Results for point defects in crystals that contain cadmium: distance to the site's neighbours and change in volume per atom

The following 9 point defects in crystals that contain cadmium are shown with distance to the site's neighbours and change in volume per atom. The calculations used PBEsol and were run in VASP.

```
crystal      crystal structure                      defect  mean distance to neighbours (Å)  change in volume (%)
CdPb4Se5                I4/mmm                    12.5% Al                            2.853                  −3.6
CdSnS3                     R32  Zn-doped, cell of 40 atoms                            2.586                  −1.1
CdS                zinc blende  Mo-doped, cell of 32 atoms                            2.316                  −0.9
Zn3Cd5Se4S4                 Cm                      10% Ga                            2.388                  −0.3
Cd2Pb3Te5                 C2/m                    16.7% In                            3.091                   0.5
Mg2ZnCdS4                 R-3m                    6.25% Cl                            2.764                   1.1
CdSe               zinc blende  Sb-doped, cell of 32 atoms                            2.726                   1.1
Ga2CdS4                 spinel                      25% Sb                            2.591                   2.4
ZnCdO2                    P3m1   P-doped, cell of 32 atoms                            2.267                   3.3
```

No clear link between change in volume per atom and distance to the site's neighbours appears in these data. Cd2Pb3Te5 with 16.7% In has the largest distance to the site's neighbours in the table, 3.091 Å. P-doped ZnCdO2 has the smallest distance to the site's neighbours, 2.267 Å.